For 6 films that contain tin, the surface energy relative to the bulk and H2 and electron affinity come from calculations with r2SCAN in the unnamed plane-wave code. The table collects them.

| crystal | crystal structure | film | surface energy against bulk and H2 (J/m²) | electron affinity (eV) |
|---|---|---|---|---|
| Si2Sn(101) | I4_1/amd | 12.0 Å, H-capped | 0.189 | 3.70 |
| Si2GeSn(11-20) | P3m1 | 8.1 Å, H-capped | 0.187 | 3.21 |
| Ge2SnC3(010) | Imm2 | 20.0 Å, H-capped | -0.261 | 2.54 |
| GeSn(10-10) | P-3m1 | 7.4 Å, H-capped | 0.239 | 4.21 |
| Ge3Sn(10-10) | P-3m1 | 10.8 Å, H-capped | 0.285 | 3.88 |
| Si3Sn(010) | Fmm2 | 4.8 Å, H-capped | 0.319 | 3.84 |

Of all crystals in the table, GeSn(10-10) has the largest electron affinity and Ge2SnC3(010) the smallest. As a tendency, the electron affinity is larger in crystals whose surface energy relative to the bulk and H2 is higher. Si3Sn(010) and GeSn(10-10) break the tendency. With 0.319 J/m², Si3Sn(010) has a higher surface energy relative to the bulk and H2 than GeSn(10-10), which has 0.239 J/m². Yet the electron affinity of Si3Sn(010), 3.84 eV, is smaller than that of GeSn(10-10), 4.21 eV.